# Table: density, Young's modulus and Debye temperature of crystals of four elements

For 14 crystals of four elements, the density, Young's modulus and Debye temperature were calculated with MACE-MPA-0 using MACE. The results are tabulated below.

```
crystal	structure	density (g/cm³)	Young's modulus (GPa)	elastic Debye temperature (K)
BeCd5Se3S3	P3m1	4.8	41	199
Mg5CdSe4S2	Cm	3.2	45	256
Ga2In4As3P3	Cm	4.9	71	266
LiAl4Ag3O8	C2	4.5	91	390
Si2CSO	Cc	2.4	96	535
Co2NiPdSi8	C2/m	5.1	121	411
Mn2CdReGe2	Cccm	8.8	140	321
Zr3Hf2Pb5O15	R3m	8.4	143	343
TiCrSiN	R3m	5.2	172	529
CaHf2PbO6	P4/mmm	8.3	215	437
TiNbV2Si8	Pmm2	4.7	233	616
Ca2TiSnO6	P4/mmm	4.5	234	643
TaPtIrW	Pmm2	19.9	306	320
Hf4NbAlC6	C2	10.4	392	561
```

A higher Debye temperature tended to go with a higher Young's modulus in this table. One case ran the other way: Si2CSO, with the higher Debye temperature (535 K against 320 K for TaPtIrW), had a Young's modulus of 96 GPa, lower than the 306 GPa of TaPtIrW.